Table of crystals that contain germanium with band gaps

Below are 11 crystals that contain germanium. The columns give their band gaps. These values come from HSE06 calculations in the unnamed plane-wave code. A separate relaxation with PBEsol gave the crystal structures. The mean atomic mass does not come from the calculations. The formula fixes it.

\begin{tabular}{lrrr}
\hline
crystal & structure & mean atomic mass (u) & band gap (eV) \\
\hline
Ge3PbO8 & Cmmm & 46 & 2.06 \\
TiPtGe & half-Heusler & 105 & 1.65 \\
SiGe5N8 & Pm & 36 & 4.04 \\
GeSn3O8 & Cmmm & 46 & 2.74 \\
Ge3Sb4 & P6\_3/m & 101 & 0.00 \\
Cs4GeSnCl12 & R-3m & 64 & 3.71 \\
HfSi2GeO8 & Pm & 36 & 5.45 \\
Si2Ge3SnN8 & Pm & 36 & 3.66 \\
AgGeAs & P4\_2/mmc & 85 & 0.00 \\
MnAlGe & P4/nmm & 52 & 0.00 \\
ZnCu2GeTe4 & I-42m & 97 & 0.34 \\
\hline
\end{tabular}

Crystals with a larger band gap mostly have a lower mean atomic mass. This is a tendency, not a strict rule. Compare TiPtGe with AgGeAs. The band gap is larger for TiPtGe, at 1.65 eV against 0.00 eV. The mean atomic mass of TiPtGe, 105 u, is nevertheless higher than that of AgGeAs, 85 u. Cs4GeSnCl12 and Ge3PbO8 are also an exception. Cs4GeSnCl12 has the larger band gap, with 3.71 eV against 2.06 eV. Yet its mean atomic mass is higher, with 64 u against 46 u.